For each of 8 crystals that contain magnesium, we calculated the electronic permittivity, formation energy and static permittivity with PBEsol, using VASP.

```
crystal      structure  electronic relative permittivity  formation energy (eV/atom)  static relative permittivity
BaNa2MgP2O8      P-3m1                             2.840                       -2.67                         11.55
Mg3ZnSiGeO8       P3m1                             3.265                       -2.40                         10.02
MgZnO2            Pmm2                             4.157                       -2.08                         16.01
MgCdSn2O6           R3                             4.372                       -1.86                         11.59
Mg2Zn3SeS4       I-4m2                             5.367                       -1.00                          8.33
MgZn3S4           P3m1                             5.517                       -0.95                          8.44
MgZnSe2            R3m                             6.013                       -0.92                          8.82
SrMg2Sb2         P-3m1                            10.249                       -0.76                         15.83
```

At the two ends of the formation energy range stand SrMg2Sb2, at the top with -0.76 eV/atom, and BaNa2MgP2O8, at the bottom with -2.67 eV/atom. Ordering the crystals by formation energy gives exactly the same sequence as ordering them by electronic permittivity.